**Germanium-doped crystals: calculated maximum gap near the Fermi level, distance to the site's neighbours and change in volume per atom**

The table lists the maximum gap near the Fermi level, distance to the site's neighbours and change in volume per atom of 6 germanium-doped crystals. We calculate all values with HISS in the unnamed plane-wave code.

\begin{tabular}{lrrrrr}
\hline
crystal & crystal structure & defect & max. gap near the Fermi level (eV) & mean distance to neighbours (Å) & change in volume (\%) \\
\hline
In2S3 & R-3c & Ge-doped, cell of 30 atoms & 0.75 & 2.773 & 4.4 \\
SiO2 & I-42d & Ge-doped, cell of 24 atoms & 2.61 & 2.394 & 2.7 \\
SnPb3Se4 & Pmn2\_1 & Ge-doped, cell of 32 atoms & 0.30 & 3.011 & -0.6 \\
In2Si2O7 & C2/m & Ge-doped, cell of 33 atoms & 3.09 & 2.103 & -1.0 \\
Mg2InPN4 & Pmn2\_1 & Ge-doped, cell of 64 atoms & 2.52 & 1.868 & -0.6 \\
Cu2ZnSnS4 & I-42m & Ge-doped, cell of 32 atoms & 1.08 & 2.571 & 2.3 \\
\hline
\end{tabular}

The distance to the site's neighbours and the maximum gap near the Fermi level run in opposite directions: where the distance to the site's neighbours is larger, the maximum gap near the Fermi level is usually smaller. One exception is Ge-doped SiO2: its distance to the site's neighbours is larger than that of Ge-doped Mg2InPN4 (2.394 Å against 1.868 Å), yet its maximum gap near the Fermi level is larger (2.61 eV against 2.52 eV). We split the table into the 3 crystals that contain indium and the others. Their mean distance to the site's neighbours is 2.248 Å and 2.659 Å, respectively. The distance to the site's neighbours ranges from 1.868 Å for Ge-doped Mg2InPN4 to 3.011 Å for Ge-doped SnPb3Se4.